# Maximum gap near the Fermi level and outward shift of the neighbours computed for a set of point defects in crystals that contain chlorine

The table lists 10 point defects in crystals that contain chlorine with their maximum gap near the Fermi level and outward shift of the neighbours. We calculated these values with PBE+D3(BJ), using GPAW.

```
crystal      crystal structure                                                                         defect  max. gap near the Fermi level (eV)  mean outward shift of neighbours (Å)
Li2Mo6P3Cl3                 Pm                              Cl-on-Mo antisite (site 2 of 6), cell of 28 atoms                               0.202                                  0.05
NbSbI4Cl4                 Imm2                               Nb-on-I antisite (1-fold site), cell of 30 atoms                               0.269                                  0.35
WMoP2Cl2                  P3m1  Mo-on-W antisite, +2.25% biaxial strain in the (0001) plane, cell of 24 atoms                               0.366                                  0.00
CuBiSCl2                  Cmcm                                             Bi-on-S antisite, cell of 30 atoms                               0.432                                  0.34
NbS2Cl2                   C2/m                                                   Nb vacancy, cell of 29 atoms                               0.666                                 -0.01
BiSCl                     Pnma                                                   Bi vacancy, cell of 23 atoms                               0.815                                 -0.51
Al2Se2BrCl                Pmm2   Se-on-Cl antisite, −1.2% biaxial strain in the (001) plane, cell of 24 atoms                               1.061                                 -0.12
MnCl2                 P4_2/nmc                                                   Mn vacancy, cell of 23 atoms                               1.201                                  0.19
HfTiCl8                     P2                                     Cl vacancy (site 4 of 4), cell of 29 atoms                               2.380                                  0.29
MgZnCl4                   P2/m                                            Mg-on-Zn antisite, cell of 24 atoms                               4.567                                  0.02
```

The outward shift of the neighbours reaches its maximum of 0.35 Å for the Nb-on-I antisite in NbSbI4Cl4. Its minimum, -0.51 Å, belongs to the Bi vacancy in BiSCl. Knowing the maximum gap near the Fermi level of a crystal here does not indicate its outward shift of the neighbours in any clear way.